Results for single layers that contain sulfur: mean nearest-neighbour distance and minimum direct gap

Below are 10 single layers that contain sulfur. Their mean nearest-neighbour distance and minimum direct gap come from calculations with PBEsol, run in VASP.

| crystal | mean nearest-neighbour distance (Å) | minimum direct gap (eV) |
|---|---|---|
| Hf4TeSe4S3 | 2.59 | 0.34 |
| Hf3TiS8 | 2.47 | 0.56 |
| HfTiSe2S2 | 2.49 | 0.67 |
| In4Te2SeS | 2.69 | 0.97 |
| Bi4Se3S3 | 2.67 | 0.99 |
| TiS2 | 2.40 | 1.00 |
| Mo2TeS3 | 2.44 | 1.53 |
| Al6Te3SeS2 | 2.45 | 1.65 |
| CdSnP2S6 | 2.19 | 2.09 |
| AlGaIn4S6 | 2.40 | 2.24 |

The mean nearest-neighbour distance and the minimum direct gap tend to move in opposite directions. A crystal with a larger mean nearest-neighbour distance usually has a smaller minimum direct gap. Bi4Se3S3 and Hf3TiS8 go against this tendency. Bi4Se3S3 has the larger mean nearest-neighbour distance of the two (2.67 Å and 2.47 Å), but its minimum direct gap of 0.99 eV is larger than that of Hf3TiS8, which is 0.56 eV. A further exception comes from In4Te2SeS and Hf4TeSe4S3. Here In4Te2SeS has a larger mean nearest-neighbour distance of 2.69 Å, while Hf4TeSe4S3 has 2.59 Å. Even so, the minimum direct gap of In4Te2SeS is larger: 0.97 eV against 0.34 eV. For the mean nearest-neighbour distance, the two ends of the range are In4Te2SeS and CdSnP2S6. In4Te2SeS sits at the top with 2.69 Å, and CdSnP2S6 sits at the bottom with 2.19 Å.